# Computed density and maximum zone-centre phonon frequency without LO shift of crystals of two elements

The table below lists the density and maximum zone-centre phonon frequency without LO shift of 15 crystals of two elements, calculated with PBEsol in the unnamed code.

```
crystal            density (g/cm³)  max. phonon at Γ, no LO shift (cm⁻¹)
MgS (rock salt)               2.69                                 242.9
Si7Ge (R3m)                   2.75                                 500.5
NaBr (rock salt)              3.28                                 136.4
GeO2 (C222_1)                 3.54                                1030.5
Al3In (I4/mmm)                4.36                                 254.1
Ti4O (Pm-3m)                  4.97                                 584.5
La4O (Pm-3m)                  7.16                                 284.8
Fe2Si (P-3m1)                 7.44                                 372.8
PbO2 (Pnnm)                   9.33                                 614.0
NiMo3 (Pm-3n)                10.21                                 300.4
AgBi2 (Cmcm)                 10.50                                 107.2
ZrTa (Cmmm)                  11.63                                 124.9
TiRh7 (Fm-3m)                11.73                                 266.8
LiAu2 (CdI2 type)            14.10                                 410.5
Ta4W5 (P-3m1)                18.49                                 200.3
```

The highest maximum zone-centre phonon frequency without LO shift in the set belongs to GeO2 (1030.5 cm⁻¹), and the lowest belongs to AgBi2 (107.2 cm⁻¹). Across these crystals, knowing the maximum zone-centre phonon frequency without LO shift says little about the density. A mean maximum zone-centre phonon frequency without LO shift of 628.5 cm⁻¹ is found for the 4 crystals that contain oxygen, compared with 265.2 cm⁻¹ for all other entries.